## Computed band gap, effective hole mass and effective electron mass for crystals that contain lithium

We calculated the band gap, effective hole mass and effective electron mass of 8 crystals that contain lithium with AM05, using VASP, and the results are given below. Structural relaxation had been done separately, with PBE. The mean atomic mass was derived from the formula rather than computed.

| crystal | structure | band gap (eV) | hole mass (mₑ) | mean atomic mass (u) | electron mass (mₑ) |
|---|---|---|---|---|---|
| Li3AgB4C4 | P2/m | 0.5 | 0.34 | 18.3 | 0.28 |
| LiYTeSe | P3m1 | 1.0 | 0.36 | 75.6 | 0.54 |
| Li2GeSe3 | Cc | 1.6 | 0.58 | 53.9 | 0.39 |
| Li2GaInO4 | C222_1 | 2.3 | 1.40 | 32.8 | 0.39 |
| Li2GaInO4 | P-6m2 | 2.1 | 1.47 | 32.8 | 0.32 |
| LiNb2HO6 | R3 | 3.0 | 1.80 | 29.0 | 1.74 |
| Li4AlGa2InO8 | C2 | 2.8 | 1.80 | 27.3 | 0.44 |
| LiV2HO6 | R3 | 2.2 | 2.48 | 20.6 | 2.26 |

Of all entries, the effective electron mass was largest for LiV2HO6 (2.26 mₑ) and smallest for Li3AgB4C4 (0.28 mₑ). On the whole, the effective electron mass rose with the effective hole mass, though not in every case.

One exception was Li2GaInO4 (P-6m2): its effective hole mass was larger than that of LiYTeSe (1.47 mₑ against 0.36 mₑ), yet its effective electron mass was smaller (0.32 mₑ against 0.54 mₑ). Taken as a group, the 3 crystals that contain indium averaged 0.38 mₑ in effective electron mass, the remaining ones 1.04 mₑ.

Band gaps calculated with AM05 are usually smaller than measured ones.